Calculated net spin moment per atom and formation energy for crystals of space group Cm

The table below gives the net spin moment per atom and formation energy of 7 crystals of space group Cm, calculated with PBE in GPAW. Of the quantities tabulated, only the mean atomic mass is obtained from the formula rather than calculated.

| crystal | mean atomic mass (u) | net moment per atom (μB) | formation energy (eV/atom) |
|---|---|---|---|
| MgMnSe2 | 59 | 1.25 | −0.8033 |
| BaSr2CdFe2O6 | 53 | 0.53 | −1.8185 |
| BaSrZrRuO6 | 51 | 0.20 | −2.4010 |
| ZnCuSn2O6 | 46 | 0.10 | −1.2731 |
| MnSnSbAsO8 | 42 | 0.40 | −1.2578 |
| TiNbVO6 | 32 | 0.22 | −2.6134 |
| HfVSi8C10 | 29 | 0.05 | −0.0855 |

On balance, a higher mean atomic mass goes with a larger net spin moment per atom in this set. An exception is BaSrZrRuO6 compared with MnSnSbAsO8: although the mean atomic mass of BaSrZrRuO6 is higher (51 u against 42 u), its net spin moment per atom is smaller (0.20 μB against 0.40 μB). In terms of net spin moment per atom, MgMnSe2 (1.25 μB) and HfVSi8C10 (0.05 μB) mark the two ends of the range.